For 14 crystals that contain antimony, the table gives the volume per atom, elastic constant C12, transverse speed of sound and shear modulus as calculated with PET-MAD-S 1.6 in UPET 0.3.1.

| crystal | volume per atom (Å³) | C12 (GPa) | transverse speed of sound (km/s) | shear modulus (GPa) |
|---|---|---|---|---|
| PdPtSbAs (P3m1) | 19.308 | 90 | 1.477 | 23.4 |
| PtSbAs (P2_13) | 20.616 | 60 | 2.472 | 64.3 |
| Al2SbAs (P4/mmm) | 21.024 | 68 | 2.629 | 34.2 |
| Ga2CuSbS2 (I-4m2) | 21.944 | 29 | 2.567 | 32.3 |
| Ga2SbP (P-4m2) | 24.323 | 21 | 2.737 | 37.4 |
| Ga3SbAs2 (I-4m2) | 24.770 | 20 | 2.632 | 37.2 |
| Al2InSbP2 (P3m1) | 25.013 | 42 | 2.782 | 30.2 |
| Ga5Sb4As (I-4m2) | 27.630 | 18 | 2.428 | 32.3 |
| CaCd2Sb2 (P-3m1) | 28.916 | 30 | 1.909 | 21.3 |
| AlGa2Sb3 (I-4m2) | 29.122 | 19 | 2.332 | 27.5 |
| In4SbAs2P (P3m1) | 29.224 | 40 | 2.147 | 24.9 |
| Al2InSb3 (P3m1) | 31.249 | 32 | 2.237 | 23.7 |
| Cs2NaSbCl6 (Fm-3m) | 31.343 | 10 | 1.893 | 11.8 |
| Cs2AgBiSb2 (P-4m2) | 39.864 | 16 | 1.124 | 7.2 |

Where the elastic constant C12 is higher, the volume per atom is mostly smaller. An exception is In4SbAs2P: its elastic constant C12 is higher than that of Ga3SbAs2 (40 GPa against 20 GPa), yet its volume per atom is larger (29.224 Å³ against 24.770 Å³).

Al2InSb3 likewise departs from the trend. With a higher elastic constant C12 than Ga5Sb4As (32 GPa against 18 GPa), it has a volume per atom that is larger, 31.249 Å³ against 27.630 Å³. The elastic constant C12 of PdPtSbAs, 90 GPa, is the highest in the table, and that of Cs2NaSbCl6, 10 GPa, is the lowest. Whether every one of these crystals can be made is not settled by such calculations. Some exist only on paper.